## Surface energy and band gap of films that contain gallium

Calculations with PBE in Quantum ESPRESSO give the surface energy and band gap of the 8 films that contain gallium shown in the table.

```
crystal         crystal structure    film  surface energy (J/m²)  band gap (eV)
Ga2In3(100)                I4/mmm   6.9 Å                  0.364           0.00
GaInBi2(001)             P4_2/nmc  19.7 Å                  0.187           0.00
Ga5InAs6(010)                  Cm  12.4 Å                  0.539           0.77
GaCuSe2(110)                I-42d  10.1 Å                  0.318           0.89
ScAl2GaN4(110)               P4mm   6.4 Å                  0.926           0.90
GaAlP2(010)                Pmc2_1  13.4 Å                  0.627           1.40
Al2GaP2N(100)               I-4m2   3.7 Å                  0.634           1.46
Al2GaAsN2(100)               P2_1  15.5 Å                  0.764           1.61
```

A larger band gap tends to go with a higher surface energy. The tendency does not hold for Al2GaP2N(100) and ScAl2GaN4(110): the band gap of Al2GaP2N(100) is larger (1.46 eV against 0.90 eV), while its surface energy is lower (0.634 J/m² against 0.926 J/m²). Of the crystals listed, ScAl2GaN4(110) has the highest surface energy (0.926 J/m²) and GaInBi2(001) the lowest surface energy (0.187 J/m²).